### Films with (11-20) faces that contain nitrogen: density of states near the Fermi level, work function and surface energy

Below you will find 18 films with (11-20) faces that contain nitrogen with their density of states near the Fermi level, work function and surface energy, all of them computed with LDA in VASP 6.6.1.

```
crystal           crystal structure    film  DOS within 0.2 eV of the Fermi level (states/eV per atom)  work function (eV)  surface energy (J/m²)
NbAlN2(11-20)                 P-3m1   7.2 Å                                                      0.344               3.955                    2.9
NbN(11-20)                  WC type  14.6 Å                                                      0.353               4.326                    3.4
TaWN2(11-20)                   P3m1   4.5 Å                                                      0.362               3.795                    1.8
TiVCN(11-20)                    R3m   8.8 Å                                                      0.425               4.089                    3.3
Ti2CN(11-20)                   R-3m   8.9 Å                                                      0.428               3.971                    3.7
WMoN2(11-20)                   P3m1   7.2 Å                                                      0.435               4.468                    1.7
WN(11-20)                   WC type  10.0 Å                                                      0.481               4.760                    2.3
ZrMoCN(11-20)                  P3m1   9.0 Å                                                      0.486               3.996                    2.9
HfTiTaN3(11-20)                P3m1   9.2 Å                                                      0.490               3.758                    2.9
Ti3NbN4(11-20)                 R-3m   6.0 Å                                                      0.542               3.646                    3.1
HfMoCN(11-20)                  P3m1   8.8 Å                                                      0.577               4.277                    3.1
TiMo3C2N2(11-20)              P-3m1   7.1 Å                                                      0.577               4.190                    3.5
RuWN2(11-20)                   P3m1   5.6 Å                                                      0.666               4.594                    1.9
HfNbN2(11-20)                 P-3m1   4.5 Å                                                      0.702               4.126                    3.0
NbW2CN2(11-20)                P-6m2   4.3 Å                                                      0.730               4.470                    3.6
HfWN2(11-20)                  P-6m2   4.4 Å                                                      0.762               4.267                    3.0
TiMoN2(11-20)                 P-6m2   7.1 Å                                                      0.780               4.312                    2.7
MnMoN2(11-20)              P6_3/mmc   4.2 Å                                                      0.781               4.571                    2.8
```

Knowing the surface energy of one of these crystals doesn't tell you much about its work function. Ti2CN(11-20) has the highest surface energy in the table, 3.7 J/m², and WMoN2(11-20) the lowest, 1.7 J/m².